Table of elastic constant C11, volume per atom and Young's modulus: crystals that contain zinc

Calculated with WC in GPAW 26.7.0, the elastic constant C11, volume per atom and Young's modulus of 7 crystals that contain zinc are collected in the table below.

\begin{tabular}{lrrr}
\hline
crystal & C11 (GPa) & volume per atom (Å³) & Young's modulus (GPa) \\
\hline
LiZn (CsCl type) & 41.03 & 14.228 & 44.9 \\
ZnTe (wurtzite) & 85.16 & 27.777 & 62.0 \\
ZnAu (CsCl type) & 150.81 & 15.482 & 70.7 \\
ZnAg (CsCl type) & 121.31 & 15.209 & 73.2 \\
YZn (CsCl type) & 97.91 & 21.755 & 89.7 \\
ZnCu (CsCl type) & 143.16 & 12.403 & 100.0 \\
HfZn (CsCl type) & 160.97 & 17.348 & 137.6 \\
\hline
\end{tabular}

- The largest volume per atom in the table belongs to ZnTe, at 27.777 Å³, and the smallest to ZnCu, at 12.403 Å³.
- No clear link between the volume per atom and the elastic constant C11 appears in these data.
- Down the group, the volume per atom rises without a break: ZnCu 12.403 Å³, ZnAg 15.209 Å³, ZnAu 15.482 Å³.